Computed lattice parameter a and band gap for crystals of space group I-4 that contain sulfur

Here we look at 16 crystals of space group I-4 that contain sulfur. For each one, the lattice parameter a and band gap were computed with LDA, using GPAW, and the results are collected in the table.

| crystal | a (Å) | band gap (eV) |
|---|---|---|
| YInAg2S4 | 5.675 | 1.30 |
| MgSO4 | 5.130 | 5.63 |
| Al2CuAgS4 | 5.365 | 1.71 |
| ZnGa2S4 | 5.196 | 2.28 |
| LiAl2AgS4 | 5.520 | 2.73 |
| ZnAlBiS4 | 5.240 | 1.03 |
| Al2HgS4 | 5.435 | 2.21 |
| BeSO4 | 4.425 | 7.06 |
| Ga2HgS4 | 5.443 | 1.60 |
| MgZnGaAgS4 | 5.539 | 1.77 |
| ZnAlBS4 | 5.243 | 2.81 |
| ZnAlGaS4 | 5.186 | 2.79 |
| LiIn2AgS4 | 5.669 | 1.18 |
| ZnAg2GeS4 | 5.561 | 0.79 |
| SiGeS4 | 5.384 | 2.02 |
| AgAuHgSiS4 | 5.519 | 0.16 |

There is a tendency here, though not a strict law. A larger lattice parameter a generally goes with a smaller band gap. The trend breaks for LiAl2AgS4 and ZnAlBiS4: LiAl2AgS4 has a larger lattice parameter a (5.520 Å, against 5.240 Å for ZnAlBiS4), but the band gap of LiAl2AgS4 is larger, at 2.73 eV against 1.03 eV. A second case worth looking at involves YInAg2S4 and AgAuHgSiS4. Here YInAg2S4 has the larger lattice parameter a, with 5.675 Å against 5.519 Å for AgAuHgSiS4. Its band gap, however, is larger, at 1.30 eV compared with 0.16 eV for AgAuHgSiS4.